For each of 12 point defects in crystals that contain oxygen, maximum gap near the Fermi level, change in volume per atom and distance to the site's neighbours are given. These were obtained with r2SCAN, run in VASP 6.6.1.

| crystal | crystal structure | defect | max. gap near the Fermi level (eV) | change in volume (%) | mean distance to neighbours (Å) |
|---|---|---|---|---|---|
| Y2Si2O7 | P2_1/c | 25% Zr | 4.564 | -1.5 | 2.2117 |
| K2CaC2O6 | R-3m | 12.5% Sr | 4.741 | -0.3 | 2.7171 |
| MgZnO2 | Cm | 16.7% Cu | 1.022 | -0.3 | 1.9737 |
| MgZn4O5 | I-4m2 | 25% Al | 1.196 | 0.3 | 1.8287 |
| Sr2ZrTiO6 | I4/m | 4.17% N | 2.222 | 0.5 | 2.0572 |
| BaSnP2O8 | C2/m | 25% Si | 4.193 | 1.5 | 1.6188 |
| Mg2Zr3O8 | P6_3mc | Bi-doped, cell of 26 atoms | 2.655 | 1.6 | 2.2310 |
| LaYP2O8 | I-4m2 | 16.7% Ge | 5.692 | 2.0 | 1.7433 |
| In2O3 | Pbcn | Cl-doped, cell of 40 atoms | 1.366 | 3.7 | 2.5253 |
| AlBO3 | R-3c | Sn-doped, cell of 40 atoms | 3.522 | 5.6 | 2.1874 |
| LuAlO3 | R3c | 12.5% Cd | 4.820 | 6.3 | 2.1681 |
| LaTiNO2 | I2_12_12_1 | 12.5% Cl | 1.640 | 6.6 | 2.3430 |

The largest change in volume per atom is found for LaTiNO2 with 12.5% Cl (6.6 %), the smallest for Y2Si2O7 with 25% Zr (-1.5 %). In this table, the change in volume per atom does not follow the distance to the site's neighbours in any clear way. For Bi-doped Mg2Zr3O8 and Sn-doped AlBO3, the distance to the site's neighbours is nearly identical (2.2310 Å, 2.1874 Å), while the change in volume per atom is clearly different (1.6 %, 5.6 %).